### Maximum gap near the Fermi level, change in volume per atom, maximum atomic spin moment and substitution energy for a set of arsenic-doped crystals

The following table gives calculated values for 6 arsenic-doped crystals: the maximum gap near the Fermi level, change in volume per atom, maximum atomic spin moment and substitution energy, obtained with PBEsol in the unnamed code.

```
crystal     crystal structure                      defect  max. gap near the Fermi level (eV)  change in volume (%)  max. spin moment of an atom (μB)  substitution energy (eV)
CN                       Pnnm  As-doped, cell of 32 atoms                               1.369                 8.239                             0.154                      7.12
CaO                 rock salt  As-doped, cell of 32 atoms                               2.200                 5.815                             0.436                      8.02
ZnS                    P6_3mc  As-doped, cell of 32 atoms                               1.199                 1.934                             0.329                      3.76
Mg2CdSe3                   Cc  As-doped, cell of 36 atoms                               1.287                 0.233                             0.329                      2.79
KZn2BBr2O3                R32  As-doped, cell of 36 atoms                               1.841                -0.072                             0.221                      5.81
CsAgC2               P4_2/mmc  As-doped, cell of 32 atoms                               1.732                -0.588                             0.236                      1.52
```

With 8.239 %, the change in volume per atom of As-doped CN is the largest in the table. The change in volume per atom of As-doped CsAgC2, -0.588 %, is the smallest. The change in volume per atom mostly follows the substitution energy: crystals with a higher substitution energy generally show a larger change in volume per atom. Not every pair follows the tendency. As-doped CaO has the higher substitution energy (8.02 eV, compared with 7.12 eV for As-doped CN), yet its change in volume per atom is smaller (5.815 %, compared with 8.239 %). Each defect is neutral, and its energy is counted for atoms exchanged with the pure elements.